## Crystals that contain selenium: volume per atom and density

The calculations cover 14 crystals that contain selenium. They were run with PBEsol in Quantum ESPRESSO 7.5. The table collects the resulting volume per atom and density. Unlike the other columns, the mean atomic mass is not computed. It is taken from the formula.

```
crystal              volume per atom (Å³)  mean atomic mass (u)  density (g/cm³)
Li2SeO4 (Cmcm)                     10.759                    22              3.5
VCu3Se2S2 (Cmm2)                   19.719                    58              4.9
Mg5ZnSe6 (C2/m)                    19.911                    55              4.6
AlCuSe2 (I-42d)                    21.214                    62              4.9
GaCuSiSe4 (Ama2)                   22.582                    68              5.0
Ca2TiNbSe6 (P-3m1)                 23.342                    69              4.9
SnPb2SeS2 (Imm2)                   25.846                   113              7.2
CdHg3Te3Se (P4/mmm)                26.098                   147              9.4
Sr3Ga2Se6 (I4/mmm)                 26.726                    80              4.9
Cd5PbSe3S3 (Cm)                    27.695                    92              5.5
YTlSe2 (R-3m)                      27.728                   113              6.8
NaIn2CuTe2Se2 (C2)                 29.679                    91              5.1
Cd3Te2Se (Imm2)                    32.222                   112              5.8
Y2TeSe2 (I-4m2)                    32.903                    93              4.7
```

The largest volume per atom in the table is that of Y2TeSe2. The smallest is that of Li2SeO4. The volume per atom and the mean atomic mass tend to go together. A larger volume per atom mostly comes with a higher mean atomic mass. An exception appears with NaIn2CuTe2Se2 and SnPb2SeS2. Of the two, NaIn2CuTe2Se2 has the larger volume per atom: 29.679 Å³ versus 25.846 Å³. Its mean atomic mass, however, is lower: 91 u versus 113 u.